This section reports the mean nearest-neighbour distance and minimum direct gap of 13 crystals that contain silicon. The values were computed at the WC level using GPAW 26.7.0.

| crystal | structure | mean nearest-neighbour distance (Å) | minimum direct gap (eV) |
|---|---|---|---|
| SnSiO4 | P-6m2 | 1.692 | 2.8 |
| SiN2 | Pa-3 | 1.607 | 5.7 |
| Si5SnC6 | P31m | 1.907 | 2.3 |
| Si5GeC6 | P31m | 1.894 | 2.2 |
| Si3Ge | P2_1/m | 2.365 | 0.2 |
| Si7Ge | P-4m2 | 2.362 | 0.6 |
| CdSiAs2 | I-42d | 2.434 | 0.6 |
| ZrSi2O6 | C2 | 1.667 | 5.5 |
| SnSiO4 | Cmmm | 1.843 | 2.1 |
| Si3Ge | R3m | 2.365 | 1.1 |
| SiO2 | P3_221 | 1.629 | 6.0 |
| Si3Ge | P3m1 | 2.370 | 0.6 |
| ZrSiO4 | P-6m2 | 1.707 | 5.1 |

The mean nearest-neighbour distance ranges from 1.607 Å for SiN2 to 2.434 Å for CdSiAs2. The table shows a tendency for the minimum direct gap to decrease as the mean nearest-neighbour distance increases. The tendency does not hold for Si5SnC6 and SnSiO4 (Cmmm): Si5SnC6 has the larger mean nearest-neighbour distance, 1.907 Å against 1.843 Å, but a larger minimum direct gap, 2.3 eV against 2.1 eV. CdSiAs2 and Si3Ge (P2_1/m) form a second exception. CdSiAs2 has the larger mean nearest-neighbour distance of the two, at 2.434 Å against 2.365 Å. Its minimum direct gap, however, is larger than that of Si3Ge (P2_1/m), at 0.6 eV against 0.2 eV. The mean nearest-neighbour distance hardly separates SnSiO4 (P-6m2) (1.692 Å) from ZrSi2O6 (1.667 Å). The minimum direct gap does, with 2.8 eV against 5.5 eV.